For 19 crystals of space group P-6m2, the formation energy and volume per atom were obtained from PBE calculations carried out with VASP 6.6.1, and the results are collected in the following table. The mean atomic mass given in the table is derived from the composition rather than from the calculations.

<table>
<tr><th>crystal</th><th>mean atomic mass (u)</th><th>formation energy (eV/atom)</th><th>volume per atom (Å³)</th></tr>
<tr><td>La2TiS2N2</td><td>60</td><td>-1.22</td><td>19.2</td></tr>
<tr><td>Rb4CuAsBr3</td><td>80</td><td>-1.16</td><td>43.8</td></tr>
<tr><td>Tl3BrCl2</td><td>127</td><td>-0.99</td><td>35.9</td></tr>
<tr><td>TiV2CN2</td><td>32</td><td>-0.90</td><td>9.3</td></tr>
<tr><td>HfMn6SiP3</td><td>57</td><td>-0.63</td><td>12.4</td></tr>
<tr><td>NbWB4</td><td>53</td><td>-0.50</td><td>9.6</td></tr>
<tr><td>TaZnN2</td><td>69</td><td>-0.40</td><td>10.9</td></tr>
<tr><td>TaReB4</td><td>68</td><td>-0.36</td><td>9.4</td></tr>
<tr><td>LiLa2ZnTl2</td><td>126</td><td>-0.32</td><td>26.8</td></tr>
<tr><td>In2Se2S</td><td>84</td><td>-0.31</td><td>27.6</td></tr>
<tr><td>Sn2TeSe</td><td>111</td><td>-0.30</td><td>30.9</td></tr>
<tr><td>Fe7Si4</td><td>46</td><td>-0.28</td><td>11.9</td></tr>
<tr><td>Co2SeS</td><td>57</td><td>-0.18</td><td>13.6</td></tr>
<tr><td>Al6CoAu</td><td>52</td><td>-0.15</td><td>16.0</td></tr>
<tr><td>Al5CuAg</td><td>44</td><td>-0.02</td><td>16.0</td></tr>
<tr><td>Al6NiAg</td><td>41</td><td>-0.01</td><td>16.6</td></tr>
<tr><td>Ti7Nb2</td><td>58</td><td>0.04</td><td>17.4</td></tr>
<tr><td>Al2NiAgSn2</td><td>76</td><td>0.07</td><td>20.0</td></tr>
<tr><td>InBN2</td><td>38</td><td>1.09</td><td>11.9</td></tr>
</table>

The volume per atom ranges from 9.3 Å³ for TiV2CN2 to 43.8 Å³ for Rb4CuAsBr3. As a rule, those crystals whose volume per atom is larger also have a mean atomic mass that is higher. Not every crystal fits. Al6NiAg has a larger volume per atom than TaReB4 (16.6 Å³ against 9.4 Å³), but a lower mean atomic mass (41 u against 68 u).